## Table of minimum direct gap, ionisation energy and electron affinity for films that contain tin

Here are calculated minimum direct gap, ionisation energy and electron affinity for 10 films that contain tin. The calculations were done with LDA in VASP 6.6.1.

```
crystal           crystal structure                     film  minimum direct gap (eV)  ionisation energy (eV)  electron affinity (eV)
BaSrSnO4(001)                     –  13 Å, Sr at the surface                      2.8                   4.922                   2.115
MgSn2Br6(10-10)               P-31m                   12.2 Å                      2.0                   6.091                   4.137
ZnCd2Sn3O9(0001)                  –  15 Å, Zn at the surface                      1.6                   7.278                   5.688
HfSnO4(100)                    Cmmm                   10.1 Å                      1.3                   7.545                   6.382
SiGeSn2(11-20)                  R3m          6.3 Å, H-capped                      1.2                   4.851                   3.822
CdSnTe2(11-20)                 R-3m                    4.3 Å                      1.2                   5.043                   4.341
ZrSnS4(110)                    Imma                    5.1 Å                      0.9                   6.164                   5.285
GeSn(10-10)                wurtzite          7.4 Å, H-capped                      0.8                   4.608                   3.845
SnSeS(110)                   I4_1md                   10.6 Å                      0.5                   5.962                   5.503
SiSn(010)                      Imm2          8.4 Å, H-capped                      0.2                   4.277                   4.070
```

The largest electron affinity in the table belongs to HfSnO4(100) (6.382 eV), the smallest to BaSrSnO4(001) (2.115 eV). As a rule, the larger the electron affinity, the higher the ionisation energy, although the trend is not strict. One exception is SiSn(010): its electron affinity is larger than that of BaSrSnO4(001) (4.070 eV against 2.115 eV), yet its ionisation energy is lower (4.277 eV against 4.922 eV). For MgSn2Br6(10-10) the electron affinity is 4.137 eV and for SiSn(010) it is 4.070 eV, nearly the same, while the ionisation energy is 6.091 eV for MgSn2Br6(10-10) and 4.277 eV for SiSn(010).